We consider 10 crystals of space group Cmmm. Their density, volume per atom and Fermi velocity were computed in GPAW 26.7.0 at the PBE level and are listed below. The mean atomic mass is not a result of the calculations. It follows directly from the formula.

```
crystal  density (g/cm³)  volume per atom (Å³)  mean atomic mass (u)  mean Fermi velocity (×10⁵ m/s)
CuIr               15.47                 13.73                127.88                           4.141
TaMn               13.28                 14.75                117.94                           4.048
TaCr               12.82                 15.09                116.47                           5.034
TiRe               12.74                 15.25                117.04                           4.462
NbRe               14.26                 16.25                139.56                           6.884
TaMo3              11.92                 16.32                117.20                           6.859
S                   3.11                 17.13                 32.06                          14.660
HfTiGe2             8.73                 17.66                 92.90                           3.686
MgAl3               2.45                 17.86                 26.31                           9.936
Nb3Ag               8.97                 17.89                 96.65                           4.336
```

Crystals with a larger volume per atom tend to have a lower density. The rule is not strict. Compare NbRe and TaCr. The volume per atom of NbRe is larger, at 16.25 Å³ against 15.09 Å³. Yet its density is higher: 14.26 g/cm³ against 12.82 g/cm³. For NbRe, the mean atomic mass is 139.56 u. For TaCr, it is 116.47 u. This difference outweighs the larger volume per atom of NbRe. As a result, NbRe is the denser crystal. The volume per atom spans a range from 13.73 Å³ for CuIr to 17.89 Å³ for Nb3Ag.

Calculated with PBE, volumes are usually slightly too large. This makes the densities slightly too low.